The table lists the band gap, density and mean nearest-neighbour distance of 17 crystals that contain hydrogen, calculated with PBE in Quantum ESPRESSO. The mean atomic mass is not a calculated result. It follows from the chemical formula.

| crystal | structure | band gap (eV) | density (g/cm³) | mean atomic mass (u) | mean nearest-neighbour distance (Å) |
|---|---|---|---|---|---|
| LiH | rock salt | 3.0 | 0.82 | 3.97 | 2.0008 |
| Li4AsH | I4_1/a | 1.0 | 1.89 | 17.28 | 1.9899 |
| Rb2KScH6 | Fm-3m | 3.0 | 2.24 | 26.10 | 2.3089 |
| Na2HI | P4/mmm | 2.7 | 2.56 | 43.47 | 3.0205 |
| ScHO | Fddd | 1.7 | 3.02 | 20.65 | 2.0621 |
| RbHO | Cmcm | 2.9 | 3.04 | 34.16 | 1.5782 |
| Ca5Ge3H | I4/mcm | 0.0 | 3.19 | 46.59 | 2.5756 |
| NaAgH2O2 | P-4m2 | 0.0 | 3.94 | 27.48 | 1.4554 |
| Ti4H5 | P-42m | 0.0 | 3.99 | 21.83 | 1.8828 |
| YHO | Fddd | 2.2 | 4.12 | 35.30 | 2.2306 |
| LaHO | Fddd | 2.2 | 4.91 | 51.97 | 2.4099 |
| ZrMoH2O6 | R-3 | 1.5 | 5.10 | 28.52 | 1.5726 |
| LaH3 | Fm-3m | 0.0 | 5.45 | 35.48 | 2.4120 |
| VH | rock salt | 0.0 | 5.63 | 25.98 | 1.9711 |
| ZrH | P4_2/mmc | 0.0 | 5.85 | 46.12 | 2.0455 |
| AuHO | Fddd | 0.0 | 10.22 | 71.33 | 1.8869 |
| Ta2H | C2/m | 0.0 | 15.61 | 120.97 | 1.9318 |

The density ranges from 0.82 g/cm³ for LiH to 15.61 g/cm³ for Ta2H. Band gap and density mostly change in opposite directions, with larger band gaps going along with lower densities. The trend does not always hold. ZrMoH2O6 has a larger band gap than Ca5Ge3H (1.5 eV against 0.0 eV), yet its density is higher: 5.10 g/cm³ compared with 3.19 g/cm³. The values ScHO 3.02 g/cm³, YHO 4.12 g/cm³, LaHO 4.91 g/cm³ show the density rising at each step down the group.